The table lists the volume per atom, formation energy and density of 8 crystals that contain vanadium, as calculated with SevenNet-l3i5 in SevenNet 0.13.0. Unlike the other values, the mean atomic mass is obtained from the formula alone.

| crystal | structure | volume per atom (Å³) | formation energy (eV/atom) | mean atomic mass (u) | density (g/cm³) |
|---|---|---|---|---|---|
| VCoSi4 | R-3m | 13.812 | -0.3803 | 37 | 4.45 |
| ZrV3Si8 | Cm | 13.929 | -0.4055 | 39 | 4.66 |
| ZrVN2 | P4/mmm | 10.863 | -1.2429 | 43 | 6.50 |
| Nb3VN4 | P-6m2 | 10.466 | -0.9765 | 48 | 7.65 |
| HfV2N3 | P-3m1 | 9.512 | -1.3180 | 54 | 9.38 |
| VCu2Ge | P4/mmm | 13.100 | 0.0259 | 63 | 7.94 |
| VGe3 | Pm-3n | 16.502 | 0.2067 | 67 | 6.76 |
| VPt2 | Immm | 14.758 | -0.5587 | 147 | 16.54 |

Crystals with a larger volume per atom tend to have a higher formation energy as well. This does not hold for VPt2 and VCu2Ge. The volume per atom of VPt2 is larger, 14.758 Å³ against 13.100 Å³, while its formation energy is lower, -0.5587 eV/atom against 0.0259 eV/atom. Averaged over the 3 crystals that contain nitrogen, the volume per atom is 10.280 Å³. Over the other crystals it is 14.420 Å³.